### Overview of shear modulus, density, volume per atom and elastic constant C44 in crystals of space group R-3m that contain platinum

This page collects the shear modulus, density, volume per atom and elastic constant C44 of 15 crystals of space group R-3m that contain platinum, as calculated with EAM in LAMMPS 22 Jul 2025.

| crystal | shear modulus (GPa) | density (g/cm³) | volume per atom (Å³) | C44 (GPa) |
|---|---|---|---|---|
| Ni6Pt | 71.96 | 11.354 | 11.43 | 64.12 |
| Pd2Pt3 | 63.86 | 17.899 | 14.81 | 55.30 |
| Pd5Pt3 | 63.57 | 15.818 | 14.66 | 55.01 |
| PdPt4 | 63.38 | 19.715 | 14.94 | 56.51 |
| Co2Ni2Pt | 61.68 | 12.089 | 11.82 | 57.83 |
| CoNi2Pt | 59.50 | 12.978 | 11.88 | 54.87 |
| FeCoPt2 | 58.01 | 16.404 | 12.78 | 50.82 |
| FeNi2Pt2 | 53.80 | 14.650 | 12.77 | 53.13 |
| FeNi2Pt | 51.85 | 12.797 | 11.95 | 50.01 |
| AlCo4Ni2Pt | 51.17 | 10.122 | 11.80 | 47.16 |
| NiCu2Pt | 50.68 | 13.066 | 12.10 | 44.70 |
| Cu3Pt2 | 44.56 | 14.698 | 13.12 | 40.58 |
| Fe2NiPt | 42.67 | 12.681 | 11.96 | 39.42 |
| Ag4Pt | 38.40 | 12.790 | 16.27 | 29.90 |
| Al2Cu5Pt | 25.88 | 9.123 | 12.90 | 26.48 |

On the whole, crystals with a higher shear modulus also have a higher elastic constant C44, though the trend is not strict. One exception is Pd2Pt3 against Co2Ni2Pt: Pd2Pt3 has the higher shear modulus (63.86 GPa against 61.68 GPa), yet its elastic constant C44 is lower, at 55.30 GPa compared with 57.83 GPa.